# Volume per atom and density for a set of crystals of space group P3m1

The table below lists the volume per atom and density of 13 crystals of space group P3m1, as calculated with PBE in the unnamed plane-wave code. The mean atomic mass in the table is not a result of the calculations. It follows directly from the chemical formula.

\begin{tabular}{lrrr}
\hline
crystal & volume per atom (Å³) & mean atomic mass (u) & density (g/cm³) \\
\hline
AlB2As3 & 16.85 & 46 & 4.49 \\
Zn5O3 & 13.56 & 47 & 5.74 \\
Zn9BeCd2S12 & 20.51 & 50 & 4.07 \\
Zn3O & 14.31 & 53 & 6.15 \\
BeCd2S3 & 22.00 & 55 & 4.15 \\
Zn6O & 14.70 & 58 & 6.59 \\
YIn3N4 & 16.64 & 61 & 6.10 \\
AlGa2As3 & 23.64 & 65 & 4.58 \\
Cd2S & 26.31 & 86 & 5.40 \\
Al2InSb3 & 32.14 & 89 & 4.60 \\
ScInTeSe & 29.13 & 92 & 5.22 \\
Hf4H3 & 13.97 & 102 & 12.17 \\
Rb3CuAu & 50.59 & 103 & 3.39 \\
\hline
\end{tabular}

A larger volume per atom is generally accompanied by a lower density in this table. Consider, as a counterexample, Cd2S and AlB2As3. The volume per atom is 26.31 Å³ for Cd2S and 16.85 Å³ for AlB2As3, whereas the density is 5.40 g/cm³ and 4.49 g/cm³, so the density of Cd2S is higher despite its larger volume per atom. One might expect Cd2S, with its larger volume per atom, to be the less dense of the two. It is not, because its atoms are heavier on average: 86 u as against 46 u for AlB2As3. As density equals mean atomic mass divided by volume per atom, this is the whole explanation. The volume per atom ranges from 13.56 Å³ for Zn5O3 to 50.59 Å³ for Rb3CuAu.